The density of states near the Fermi level and distance to the site's neighbours shown below were computed for 10 point defects in crystals that contain nickel using PBEsol in CP2K 2026.2.

| crystal | crystal structure | defect | DOS within 0.4 eV of the Fermi level (states/eV per atom) | mean distance to neighbours (Å) |
|---|---|---|---|---|
| SrHfNi2Bi2 | R3m | 12.5% Al | 0.364 | 2.780 |
| CaNiH3 | cubic perovskite | Pb-doped, cell of 40 atoms | 0.178 | 2.605 |
| InNi3Sn2 | P6/mmm | Ga-doped, cell of 36 atoms | 0.460 | 2.546 |
| Cd3Ni | Cu3Au type | 16.7% Au | 0.481 | 2.877 |
| Co3NiSi8 | Pmmm | Fe-doped, cell of 24 atoms | 0.319 | 2.299 |
| NiMo | P4/mmm | 25% W, +1.6% biaxial strain in the (001) plane | 0.986 | 2.634 |
| NiS | NiAs type | 8.33% Cu | 0.689 | 2.444 |
| Zn4Ni3Cu | I4/mmm | 16.7% Ag, +1.6% biaxial strain in the (001) plane | 0.412 | 2.639 |
| NiPt3Si4 | Pm | 25% As | 0.339 | 2.653 |
| HfNi2Si2 | I4/mmm | 10% Cu | 0.498 | 2.295 |

- Of all entries, NiMo with 25% W shows the highest density of states near the Fermi level and Pb-doped CaNiH3 the lowest.
- The density of states near the Fermi level does not follow the distance to the site's neighbours in any recognizable way across these crystals.
- Consider NiMo with 25% W and NiPt3Si4 with 25% As: their distances to the site's neighbours nearly coincide (2.634 Å and 2.653 Å), whereas the density of states near the Fermi level is 0.986 states/eV per atom for the former and 0.339 states/eV per atom for the latter.